# Results for bromine vacancies in crystals that contain bromine: outward shift of the neighbours and maximum shift of a host atom

The table lists the outward shift of the neighbours and maximum shift of a host atom of 7 bromine vacancies in crystals that contain bromine, calculated with PBEsol in GPAW 26.7.0.

```
crystal      crystal structure                                       defect  mean outward shift of neighbours (Å)  max. shift of a host atom (Å)
RbMgHBr2                  Pmmm                 Br vacancy, cell of 29 atoms                                 -0.07                            0.1
Cs3I2Br                   Cmmm                 Br vacancy, cell of 23 atoms                                  0.06                            0.1
LiBr                  wurtzite                 Br vacancy, cell of 35 atoms                                 -0.16                            0.2
Cs2Ge2I3Br3                 Cm  Br vacancy (next to 1 Ge), cell of 29 atoms                                  0.39                            0.4
KSn2AsBr2                P-6m2                 Br vacancy, cell of 23 atoms                                 -0.15                            0.4
Cs4LiFeBr8              P4/mmm  Br vacancy (next to 1 Li), cell of 27 atoms                                  0.62                            0.6
Cu4IBr3                  P-43m                 Br vacancy, cell of 31 atoms                                 -0.94                            0.9
```

Sorting the crystals by outward shift of the neighbours leaves the maximum shift of a host atom without any clear order, so the two appear unrelated in this set.